### Computed values: band gap and electron affinity of films that contain oxygen

Here we look at 8 films that contain oxygen. For each one, the table gives the band gap and electron affinity as calculated with HSE06@PBE using GPAW. As a preparation step, all crystal structures were relaxed with r2SCAN.

```
crystal        crystal structure    film  band gap (eV)  electron affinity (eV)
KClO3(11-20)                 R3m  14.3 Å            6.7                    0.76
Al2O3(100)                  C2/m  11.5 Å            6.3                    1.97
BaWO4(110)              I4_1/amd   8.5 Å            6.1                    2.17
NbAlO4(001)                 C2/m  18.5 Å            5.3                    2.86
HfSiO4(010)                 Cmmm  16.4 Å            3.4                    4.90
ZnO(110)                P4_2/mnm   5.9 Å            3.2                    4.61
GaInO3(11-20)                R3c   5.3 Å            2.8                    5.21
In2O3(0001)                 R-3c  12.1 Å            2.7                    4.67
```

The largest band gap belongs to KClO3(11-20), at 6.7 eV. At the other end sits In2O3(0001), whose band gap of 2.7 eV is the smallest in the table. Next, compare electron affinity and band gap. In this table, a larger electron affinity usually goes along with a smaller band gap. Exceptions do occur, such as HfSiO4(010) compared with ZnO(110). With 4.90 eV against 4.61 eV, HfSiO4(010) has the larger electron affinity, but its band gap (3.4 eV) is larger than that of ZnO(110) (3.2 eV).